## Results for films that contain silicon: band gap and ionisation energy

Calculated values of band gap and ionisation energy are given for 11 films that contain silicon. All calculations were carried out in the unnamed code at the PBE level.

| crystal | crystal structure | film | band gap (eV) | ionisation energy (eV) |
|---|---|---|---|---|
| Mg4SiGe(101) | P4/mmm | 10.9 Å | 0.5 | 3.325 |
| Si3Ge(11-20) | P3m1 | 15.6 Å, H-capped | 0.9 | 4.439 |
| SiGe3(11-20) | R3m | 10.0 Å, H-capped | 0.9 | 4.454 |
| SiGeSn(010) | Cm | 8.4 Å, H-capped | 1.1 | 4.656 |
| Mg2ZnSi3N6(010) | Cm | 9.2 Å | 1.4 | 4.788 |
| Si5Sn(11-20) | P3m1 | 4.0 Å, H-capped | 2.1 | 5.103 |
| SiGeSnN4(010) | P2_1/m | 6.3 Å | 0.6 | 5.908 |
| SiO2(001) | rutile | 8.1 Å | 2.4 | 6.808 |
| TiSiO4(100) | Cmmm | 15.7 Å | 0.9 | 7.467 |
| SnSiO4(100) | I-4 | 5.3 Å | 2.5 | 7.689 |
| HfSiO4(110) | I4_1/amd | 7.0 Å | 4.2 | 7.816 |

The largest band gap in the table is found for HfSiO4(110) (4.2 eV), the smallest for Mg4SiGe(101) (0.5 eV). Crystals with a larger band gap tend to have a higher ionisation energy as well. An exception to this tendency is SiGeSn(010): its band gap is larger than that of SiGeSnN4(010) (1.1 eV against 0.6 eV), yet its ionisation energy is lower (4.656 eV against 5.908 eV). A mean band gap of 0.8 eV is obtained for the 5 crystals that contain germanium, compared with 2.2 eV for the others.